A computational survey of formation energy, Fermi velocity, density and density of states near the Fermi level in crystals of two elements

We report the formation energy, Fermi velocity, density and density of states near the Fermi level of 7 crystals of two elements, calculated at the LDA level with GPAW.

| crystal | structure | formation energy (eV/atom) | mean Fermi velocity (×10⁵ m/s) | density (g/cm³) | DOS within 0.2 eV of the Fermi level (states/eV per atom) |
|---|---|---|---|---|---|
| FePd | CsCl type | 0.1706 | 2.7 | 10.3 | 1.500 |
| CuIr | P4/mmm | 0.3057 | 3.6 | 16.9 | 1.448 |
| ZrHf | R-3m | 0.0448 | 5.0 | 10.6 | 1.377 |
| NiRu2 | P-3m1 | 0.1570 | 3.8 | 11.8 | 1.343 |
| Pd3Te | Fm-3m | −0.2302 | 6.9 | 11.7 | 0.430 |
| LuH2 | fluorite | −0.8497 | 7.2 | 9.9 | 0.190 |
| ScSb | rock salt | −1.0322 | 7.0 | 5.9 | 0.185 |

On the whole, the data show a positive tendency, with a higher formation energy mostly found alongside a higher density of states near the Fermi level. Comparing FePd with CuIr illustrates a departure from the trend. With a density of states near the Fermi level of 1.500 states/eV per atom against 1.448 states/eV per atom, FePd might be expected to follow the pattern, yet its formation energy of 0.1706 eV/atom is lower than the 0.3057 eV/atom found for CuIr.

LDA generally yields volumes slightly smaller than measured, and hence densities that are slightly too high.